Below: band gaps for 12 crystals of space group Pm that contain oxygen, as calculated with LDA in GPAW 26.7.0. Before these runs, the structures had been relaxed using r2SCAN. The column for mean atomic mass came from the chemical formula alone, not from any calculation.

<table>
<tr><th>crystal</th><th>band gap (eV)</th><th>mean atomic mass (u)</th></tr>
<tr><td>YIn3O6</td><td>1.34</td><td>53</td></tr>
<tr><td>WMoSn2O10</td><td>1.18</td><td>48</td></tr>
<tr><td>HfSi2GeO8</td><td>1.85</td><td>36</td></tr>
<tr><td>MgZn5Cd2O8</td><td>0.44</td><td>44</td></tr>
<tr><td>ZrHfSn2O8</td><td>2.88</td><td>53</td></tr>
<tr><td>YInO3</td><td>1.87</td><td>50</td></tr>
<tr><td>SiGe2SnO8</td><td>1.77</td><td>35</td></tr>
<tr><td>Al3InO6</td><td>1.62</td><td>29</td></tr>
<tr><td>ZrHf2SiO8</td><td>2.59</td><td>50</td></tr>
<tr><td>Y7InO12</td><td>2.82</td><td>46</td></tr>
<tr><td>Sc3InO6</td><td>2.71</td><td>35</td></tr>
<tr><td>MgZnO2</td><td>1.63</td><td>30</td></tr>
</table>

At the top of the range for band gap stood ZrHfSn2O8 with 2.88 eV, and at the bottom stood MgZn5Cd2O8 with 0.44 eV. No clear relation between the band gap and the mean atomic mass was seen in this table. With LDA, calculated band gaps usually came out smaller than measured values.